Table of minimum direct gap, mean nearest-neighbour distance and density for crystals of two elements

For 17 crystals of two elements, I ran r2SCAN calculations in the unnamed code and collected the minimum direct gap, mean nearest-neighbour distance and density in the table below. The mean atomic mass follows from the formula alone and was not computed.

```
crystal,minimum direct gap (eV),mean nearest-neighbour distance (Å),density (g/cm³),mean atomic mass (u)
TiS2 (P4_2/nmc),0.3,2.40,3.39,37
PtSe (P4_2/mmc),0.4,2.44,10.51,137
CoSb3 (Im-3),0.4,2.53,7.59,106
PbTe (NiAs type),0.5,3.29,7.84,167
Si2Ge (C2/m),0.7,2.37,3.40,43
RhP2 (P2_1/c),0.8,2.25,6.04,55
BaSe2 (C2/c),1.1,2.71,4.85,98
CdSe (P4_2/mnm),1.2,2.63,5.24,96
Lu2O3 (P-4m2),1.6,2.22,9.03,80
WO3 (P-42_1m),1.7,1.78,6.90,58
Cs2O (P6_3/mmc),1.8,3.11,5.07,94
In2Se3 (I4_1md),1.8,2.56,4.50,93
Bi2O3 (P-3m1),1.9,2.37,10.10,93
CeO2 (I4_1/amd),2.0,2.23,5.31,57
Ga2Se3 (I4_1md),2.3,2.38,4.44,75
SnO2 (P3_121),2.4,1.95,4.99,50
BaS (NiAs type),2.8,3.22,4.23,85
```

Of all entries, BaS has the largest minimum direct gap (2.8 eV), while the minimum direct gap of TiS2 is smallest (0.3 eV). Sorting by mean atomic mass does not put the minimum direct gap in any recognizable order. For the 6 crystals that contain oxygen, the mean minimum direct gap comes to 1.9 eV, compared with 1.1 eV for all other entries.